We calculated the band gap, mean nearest-neighbour distance and density of 9 crystals of two elements with BLYP+D3, using SIESTA, and collect the results here. Only the mean atomic mass is not a calculated result. It is obtained from the chemical formula.

```
crystal             mean atomic mass (u)  band gap (eV)  mean nearest-neighbour distance (Å)  density (g/cm³)
MgSe (wurtzite)                    51.64           2.95                                 2.57            3.281
SiO2 (rutile)                      20.03           4.87                                 1.79            4.068
ZnS (P6_3mc)                       48.72           2.30                                 2.34            4.119
BaF2 (fluorite)                    58.44           6.72                                 2.71            4.750
ZnSe (wurtzite)                    72.18           1.36                                 2.47            5.131
ZnTe (zinc blende)                 96.49           1.06                                 2.68            5.402
ZnAs (Pbca)                        70.15           0.51                                 2.47            5.724
CdF2 (fluorite)                    50.14           2.88                                 2.38            5.989
ZnO (rock salt)                    40.69           0.98                                 2.16            6.669
```

The band gap spans from 0.51 eV for ZnAs to 6.72 eV for BaF2. Crystals with a higher density mostly have a smaller band gap, though the trend is not strict. The trend does not hold for BaF2 and MgSe. With 4.750 g/cm³ against 3.281 g/cm³, BaF2 has the higher density, and still its band gap, at 6.72 eV, is larger than that of MgSe, at 2.95 eV.

With BLYP+D3, calculated band gaps tend to come out smaller than measured values.